# Calculated change in volume per atom and distance to the site's neighbours of point defects in crystals that contain phosphorus

Listed below are 16 point defects in crystals that contain phosphorus together with their change in volume per atom and distance to the site's neighbours. These values were obtained from GFN1-xTB calculations in tblite.

| crystal | crystal structure | defect | change in volume (%) | mean distance to neighbours (Å) |
|---|---|---|---|---|
| GaIn4As3P2 | R3m | 16.7% Te | 2.7 | 2.8443 |
| AlGa3AsP3 | Amm2 | Pb-doped, cell of 32 atoms | 2.4 | 2.7646 |
| Al3GaAs2P2 | Pm | Pb-doped, cell of 32 atoms | 2.6 | 2.7441 |
| In3AsP2 | Pmm2 | Se-doped, cell of 24 atoms | 1.9 | 2.6870 |
| AlGaInP3 | C222_1 | Cd-doped, cell of 24 atoms | 2.3 | 2.6783 |
| Al3Ga3AsP5 | Cm | Sn-doped, cell of 24 atoms | 1.1 | 2.6550 |
| Ga3AsP2 | Cm | 8.33% Hg | 1.9 | 2.6502 |
| In4AsP3 | R3m | Pb-doped, cell of 32 atoms | 1.2 | 2.6368 |
| AlInP2 | I-42d | Zn-doped, cell of 32 atoms | -0.2 | 2.5762 |
| GaInP2 | R3m | Hg-doped, cell of 28 atoms | -0.2 | 2.5757 |
| AlGaAsP | Pmm2 | 25% Se | 5.0 | 2.5477 |
| Ga5InAs5P | P3m1 | S-doped, cell of 36 atoms | 0.7 | 2.4812 |
| Al2GaInP4 | Cm | 12.5% Si | -0.1 | 2.2705 |
| GaP | wurtzite | Si-doped, −0.75% biaxial strain in the (0001) plane, cell of 36 atoms | 0.5 | 2.2517 |
| Al2Ga2As3P | P-4m2 | N-doped, cell of 32 atoms | -3.3 | 2.0583 |
| B6P5N | Cm | 20% S | 0.4 | 2.0257 |

A tendency is apparent: where the change in volume per atom is larger, the distance to the site's neighbours is usually larger as well. One exception is AlGaAsP with 25% Se, compared with Se-doped In3AsP2. Although the change in volume per atom of AlGaAsP with 25% Se is larger (5.0 % against 1.9 %), its distance to the site's neighbours (2.5477 Å) is smaller than that of Se-doped In3AsP2 (2.6870 Å).